# Change in volume per atom, maximum gap near the Fermi level and distance to the site's neighbours of magnesium-doped crystals

Listed below are the change in volume per atom, maximum gap near the Fermi level and distance to the site's neighbours of 9 magnesium-doped crystals. All values were obtained from PBEsol calculations in GPAW 26.7.0.

```
crystal      crystal structure                      defect  change in volume (%)  max. gap near the Fermi level (eV)  mean distance to neighbours (Å)
CsRbInAgBr6              F-43m  Mg-doped, cell of 40 atoms                   0.5                                0.36                             2.66
AlIn5As3P3                P3m1  Mg-doped, cell of 36 atoms                  −0.3                                0.45                             2.52
AlGa2As3                    Cm  Mg-doped, cell of 24 atoms                   1.1                                0.60                             2.55
GaAlAs2                   P3m1  Mg-doped, cell of 32 atoms                   0.8                                0.82                             2.54
Al2GaAs3                  P3m1  Mg-doped, cell of 24 atoms                   1.1                                1.10                             2.56
AlAs               zinc blende  Mg-doped, cell of 32 atoms                   0.9                                1.34                             2.57
AlP                   wurtzite  Mg-doped, cell of 36 atoms                   0.9                                1.82                             2.49
LiC                       Immm  Mg-doped, cell of 32 atoms                  −0.3                                2.97                             2.34
NaLi2H3                  P-3m1  Mg-doped, cell of 54 atoms                   0.0                                3.44                             2.02
```

Of the crystals in the table, Mg-doped NaLi2H3 has the largest maximum gap near the Fermi level (3.44 eV) and Mg-doped CsRbInAgBr6 the smallest maximum gap near the Fermi level (0.36 eV). Crystals with a larger distance to the site's neighbours tend to have a smaller maximum gap near the Fermi level, although not without exception. One deviation concerns Mg-doped AlAs and Mg-doped AlIn5As3P3: with 2.57 Å against 2.52 Å, Mg-doped AlAs has the larger distance to the site's neighbours, yet its maximum gap near the Fermi level, 1.34 eV, is larger than the 0.45 eV of Mg-doped AlIn5As3P3. A mean maximum gap near the Fermi level of 0.86 eV is found for the 5 crystals that contain arsenic, and one of 2.15 eV for the rest.